What follows is a table of 12 crystals of the Cu3Au type with their net spin moment per atom and degree of spin polarisation near the Fermi level. None of the values is measured. All were calculated at the LDA level using GPAW 26.7.0. The geometry of each crystal comes from an earlier relaxation with PBEsol.

| crystal | net moment per atom (μB) | degree of spin polarisation (%) |
|---|---|---|
| Ni3Pt | 0.520 | 55.1 |
| FeNi3 | 1.153 | 58.4 |
| FePt3 | 1.003 | 37.6 |
| HfCo3 | 0.258 | 22.0 |
| MnBe3 | 0.202 | 54.5 |
| FeCo3 | 1.724 | 35.1 |
| Fe3Ni | 1.321 | 31.3 |
| CoNi3 | 0.880 | 78.4 |
| Mn3Ge | 1.203 | 66.3 |
| Co3Pt | 1.335 | 55.8 |
| GaFe3 | 1.663 | 3.2 |
| MnPt3 | 1.032 | 36.1 |

We see no systematic link between the degree of spin polarisation near the Fermi level and the net spin moment per atom among these crystals. The 5 crystals that contain iron have a mean degree of spin polarisation near the Fermi level of 33.1 %, the others one of 52.6 %. The degree of spin polarisation near the Fermi level spans from 3.2 % for GaFe3 up to 78.4 % for CoNi3.